Calculated formation energy, longitudinal speed of sound and estimated Vickers hardness of crystals of three elements

The following table gives calculated values for 14 crystals of three elements: the formation energy, longitudinal speed of sound and estimated Vickers hardness, obtained with PET-MAD-S 1.6 in UPET.

| crystal | structure | formation energy (eV/atom) | longitudinal speed of sound (km/s) | estimated Vickers hardness (GPa) |
|---|---|---|---|---|
| Al4PN3 | P-43m | −1.1273 | 10.1 | 15 |
| Ga2AsP | P3m1 | −0.4719 | 5.2 | 7 |
| In4PN3 | P-43m | −0.0579 | 5.2 | 7 |
| AlGa4N5 | I-4 | −0.8673 | 7.9 | 17 |
| Ga2InAs3 | P3m1 | −0.3967 | 4.4 | 5 |
| B5As2P3 | C2 | −0.3263 | 9.3 | 21 |
| AlGa2Sb3 | P3m1 | −0.2439 | 4.1 | 4 |
| Ga5InP6 | P3m1 | −0.4760 | 5.6 | 7 |
| Si5Ge2C3 | C2 | 0.1440 | 8.6 | 16 |
| Ga4InP5 | Cm | −0.4795 | 5.6 | 7 |
| Si4Ge5Sn | I-4m2 | 0.0406 | 5.4 | 6 |
| Si6Ge7Sn | R3m | 0.0407 | 5.6 | 6 |
| In6SbAs5 | Pm | −0.3444 | 3.9 | 3 |
| GaB2P3 | Imm2 | −0.3609 | 8.6 | 15 |

Of the crystals in the table, Al4PN3 has the highest longitudinal speed of sound (10.1 km/s) and In6SbAs5 has the lowest longitudinal speed of sound (3.9 km/s). On the whole, the longitudinal speed of sound and the estimated Vickers hardness rise together: where the longitudinal speed of sound is higher, the estimated Vickers hardness is mostly higher too. An exception can be seen in Si6Ge7Sn and Ga2AsP. With a longitudinal speed of sound of 5.6 km/s against 5.2 km/s, Si6Ge7Sn has the higher longitudinal speed of sound, and still its estimated Vickers hardness is lower: 6 GPa against 7 GPa for Ga2AsP. The 5 crystals that contain indium have a mean longitudinal speed of sound of 4.9 km/s. For the others, the mean is 7.2 km/s.